Table of density of states near the Fermi level and work function for films that contain phosphorus

PBE calculations in CP2K give the density of states near the Fermi level and work function of the 18 films that contain phosphorus listed here. The crystal structures come from an earlier relaxation with PBEsol.

| crystal | crystal structure | film | DOS within 0.2 eV of the Fermi level (states/eV per atom) | work function (eV) |
|---|---|---|---|---|
| Co2P(001) | Pnma | 9.8 Å | 1.26 | 4.69 |
| Ru2P(010) | Pnma | 3.8 Å | 1.25 | 4.86 |
| Co2AsP(010) | Pmn2_1 | 5.2 Å | 0.99 | 4.57 |
| MoP(11-20) | WC type | 11.2 Å | 0.71 | 4.68 |
| Nb2AsP(010) | Imm2 | 8.5 Å | 0.70 | 4.55 |
| Ta3Mo9P4N8(10-10) | – | 7 Å, P at the surface | 0.66 | 5.10 |
| MoP2(010) | Cmc2_1 | 5.6 Å | 0.57 | 5.01 |
| WP(11-20) | WC type | 11.3 Å | 0.56 | 4.75 |
| SrCo2P2(101) | I4/mmm | 7.1 Å | 0.54 | 4.22 |
| LaIrP(110) | I4_1md | 7.3 Å | 0.48 | 3.55 |
| Co4AsP3(001) | – | 11 Å, As at the surface | 0.46 | 4.74 |
| CaZnNiP2(100) | I-4m2 | 5.8 Å | 0.45 | 4.08 |
| TaP4(001) | C2/c | 11.1 Å | 0.39 | 5.09 |
| WP2(010) | Cmc2_1 | 11.1 Å | 0.37 | 4.93 |
| TaP(11-20) | WC type | 16.4 Å | 0.36 | 4.21 |
| Pd3P(010) | Pnma | 11.1 Å | 0.35 | 4.31 |
| ScAl2P3(11-20) | P-6m2 | 7.2 Å | 0.28 | 4.88 |
| AlIn2P3(10-10) | P-3m1 | 13.0 Å | 0.26 | 4.65 |

In this table, work function and density of states near the Fermi level show no clear relation. Similar work function does not mean similar density of states near the Fermi level: MoP(11-20) and AlIn2P3(10-10) have 4.68 eV and 4.65 eV, but 0.71 states/eV per atom and 0.26 states/eV per atom. At 1.26 states/eV per atom, the density of states near the Fermi level of Co2P(001) is the highest in the table. At 0.26 states/eV per atom, that of AlIn2P3(10-10) is the lowest.